The table below gives the density and volume per atom of 13 crystals with the spinel structure, as calculated with MACE-MPA-0 in MACE. It should be understood that the mean atomic mass follows from the formula and is not a calculated result.

| crystal | density (g/cm³) | mean atomic mass (u) | volume per atom (Å³) |
|---|---|---|---|
| Na2WO4 | 4.9 | 42 | 14.3 |
| Si2GeN4 | 4.9 | 26 | 8.9 |
| MgCr2S4 | 3.2 | 37 | 18.9 |
| Sc2ZnS4 | 3.2 | 41 | 21.0 |
| ZnGa2O4 | 5.9 | 38 | 10.8 |
| AlCo2O4 | 4.9 | 30 | 10.1 |
| AlPt2O4 | 9.4 | 69 | 12.2 |
| Al2CdS4 | 3.5 | 42 | 19.8 |
| V2AlO4 | 4.3 | 28 | 10.7 |
| Co2SiO4 | 5.0 | 30 | 10.0 |
| CaMn2Se4 | 4.4 | 67 | 25.2 |
| V2CuS4 | 4.1 | 42 | 17.1 |
| ZnFe2S4 | 4.5 | 44 | 16.1 |

Of the crystals in the table, CaMn2Se4 has the largest volume per atom, at 25.2 Å³, and Si2GeN4 the smallest, at 8.9 Å³. The volume per atom generally decreases as the density increases. Where the density is higher, the volume per atom is for the most part smaller. Compare AlPt2O4 and Si2GeN4: the density is higher for AlPt2O4 (9.4 g/cm³ against 4.9 g/cm³), whereas the volume per atom of AlPt2O4 is larger (12.2 Å³ against 8.9 Å³). This does not follow the tendency. That AlPt2O4 is denser than Si2GeN4 is explained by the mean atomic mass alone. The value for AlPt2O4 is 69 u and that for Si2GeN4 is 26 u, which more than compensates for the larger volume per atom of AlPt2O4. The mean volume per atom is 11.3 Å³ for the 6 crystals that contain oxygen, as against 18.1 Å³ for the rest of the table.